### Memo on volume per atom and density of crystals of space group P4/mmm

The table below lists the volume per atom and density of 8 crystals of space group P4/mmm, which I calculated with PBE in ABINIT. Unlike the calculated columns, the mean atomic mass needs nothing beyond the formula.

| crystal | volume per atom (Å³) | density (g/cm³) | mean atomic mass (u) |
|---|---|---|---|
| ZrTa | 20.55 | 10.997 | 136 |
| CuAu | 15.02 | 14.399 | 130 |
| TiTa | 17.94 | 10.587 | 114 |
| HfTa | 20.32 | 14.684 | 180 |
| BaSrSeO | 27.56 | 4.818 | 80 |
| Ba2SrBiP | 39.27 | 5.093 | 120 |
| TiAlRu2 | 14.12 | 8.143 | 69 |
| AlAg | 17.01 | 6.583 | 67 |

Crystals with a higher mean atomic mass tend to have a higher density as well, though not in every case. One exception is BaSrSeO: its mean atomic mass is higher than that of AlAg (80 u against 67 u), yet its density is lower (4.818 g/cm³ against 6.583 g/cm³). I attribute the lower density of BaSrSeO to volume per atom alone. At 27.56 Å³ against 17.01 Å³ for AlAg, the extra room more than offsets the heavier atoms. Taking only the 3 crystals that contain tantalum, I get a mean density of 12.089 g/cm³, compared with 7.807 g/cm³ for all other entries.